# Table of densities of states near the Fermi level for crystals that contain titanium

In this exercise we look at 12 crystals that contain titanium. Their densities of states near the Fermi level were calculated with RPBE, using GPAW, and are listed in the table. Structures were not relaxed with the method used here but earlier, with PBEsol. Unlike the other columns, the mean atomic mass is not calculated but taken from the formula.

```
crystal	mean atomic mass (u)	DOS within 0.2 eV of the Fermi level (states/eV per atom)
Ti3Ta2CuPt4 (P4mm)	134.9	0.949
Sr2TiMnTe6 (P-3m1)	104.4	0.571
Sr2TiCrTe6 (P-3m1)	104.1	0.567
Ti3Ta2CuRh4 (P4mm)	98.1	1.035
Ba2ZrTiSe6 (P-3m1)	88.8	0.288
Ti3Co3SiGe2 (P-6)	54.9	0.755
TiMoC (P3m1)	51.9	0.619
TiNbSi2 (Pmm2)	49.2	0.581
TiAlInP3 (P3m1)	47.1	0.418
Sr2TiNbO6 (Fm-3m)	41.2	0.208
TiVC (P3m1)	36.9	1.100
Ti4CN (I-4m2)	36.2	0.517
```

The density of states near the Fermi level ranges from 0.208 states/eV per atom for Sr2TiNbO6 to 1.100 states/eV per atom for TiVC. Comparing the mean atomic mass with the density of states near the Fermi level does not reveal any clear pattern here. Splitting the table, the 3 crystals that contain strontium give a mean density of states near the Fermi level of 0.449 states/eV per atom and the remaining ones 0.696 states/eV per atom. With almost equal mean atomic mass, 36.9 u for TiVC and 36.2 u for Ti4CN, the two crystals still differ clearly in density of states near the Fermi level, 1.100 states/eV per atom against 0.517 states/eV per atom. These results say nothing about whether every crystal listed can actually be made. Some are known only on paper.